## Computed density of states near the Fermi level and volume per atom, crystals that contain rhodium

The table lists density of states near the Fermi level and volume per atom for 9 crystals that contain rhodium, calculated with PBEsol in GPAW. Mean atomic mass comes from the formula alone, not from the calculations.

```
crystal              mean atomic mass (u)  DOS within 0.2 eV of the Fermi level (states/eV per atom)  volume per atom (Å³)
Cd4AuRh (I422)                      124.9                                                        0.2                 19.69
Hf2Rh (I4/mcm)                      153.3                                                        1.4                 18.98
RhSn (NiAs type)                    110.8                                                        0.4                 18.82
Zr3Al3PdRh2 (P-62m)                  74.1                                                        0.5                 17.01
PtRh3 (Cu3Au type)                  126.0                                                        1.6                 13.97
RhRu (C2/m)                         102.0                                                        1.1                 13.47
Cu7Rh (P-6m2)                        68.5                                                        0.4                 12.97
Fe2CoRh (Cmmm)                       68.4                                                        0.9                 12.11
Sc3RhC4 (Immm)                       35.7                                                        0.3                 11.34
```

The mean atomic mass and the volume per atom tend to rise together, with some exceptions. PtRh3 and RhSn run against this: PtRh3 has the higher mean atomic mass (126.0 u against 110.8 u), yet its volume per atom is smaller, 13.97 Å³ against 18.82 Å³. The volume per atom ranges from 11.34 Å³ for Sc3RhC4 to 19.69 Å³ for Cd4AuRh. A similar mean atomic mass does not ensure a similar volume per atom: Cd4AuRh and PtRh3 have 124.9 u and 126.0 u, yet 19.69 Å³ and 13.97 Å³.